## Calculated values: defect formation energy and maximum shift of a host atom of carbon interstitials in crystals that contain carbon

All values below are calculated results, not measurements: defect formation energy and maximum shift of a host atom of 18 carbon interstitials in crystals that contain carbon, obtained with r2SCAN using VASP 6.6.1.

```
crystal    crystal structure                            defect  defect formation energy (eV)  max. shift of a host atom (Å)
TaC                rock salt  C interstitial, cell of 33 atoms                          7.13                          0.347
Si5SnC6                   C2  C interstitial, cell of 37 atoms                          5.70                          0.652
NiCO3                   R-3c  C interstitial, cell of 41 atoms                          5.56                          0.644
Hf4CN3                I4/mmm  C interstitial, cell of 33 atoms                          4.63                          1.404
HfSi4C5                  I-4  C interstitial, cell of 41 atoms                          4.52                          0.768
Hf5C4N                  R-3m  C interstitial, cell of 31 atoms                          4.43                          0.608
CaH2CClO3               C2/m  C interstitial, cell of 33 atoms                          4.26                          0.795
HfC                rock salt  C interstitial, cell of 33 atoms                          4.23                          0.330
Hf2NbCN2                P3m1  C interstitial, cell of 25 atoms                          4.02                          0.221
Nb6C5N                 P-31m  C interstitial, cell of 37 atoms                          3.76                          0.351
Ti2CS               P6_3/mmc  C interstitial, cell of 33 atoms                          3.46                          0.638
Si4GeC                  P3m1  C interstitial, cell of 25 atoms                          2.58                          0.640
NbMoC2                 P-3m1  C interstitial, cell of 37 atoms                          1.82                          0.098
Si3Ge2C                 Imm2  C interstitial, cell of 31 atoms                          1.70                          0.682
TiNbAlC                P-3m1  C interstitial, cell of 33 atoms                          1.44                          0.117
Hf4BC3                 Pm-3m  C interstitial, cell of 33 atoms                          0.60                          2.250
Ti2C                   Fd-3m  C interstitial, cell of 25 atoms                          0.12                          0.065
Si3C                    P3m1  C interstitial, cell of 37 atoms                          0.05                          1.188
```

Maximum shift of a host atom and defect formation energy show no clear relation in this table. The maximum shift of a host atom of the C interstitial in NiCO3 (0.644 Å) is close to that of the C interstitial in Si4GeC (0.640 Å). Their defect formation energy values, 5.56 eV and 2.58 eV, are not. Mean maximum shift of a host atom: 0.197 Å for the 4 crystals that contain niobium, 0.786 Å for the remaining ones.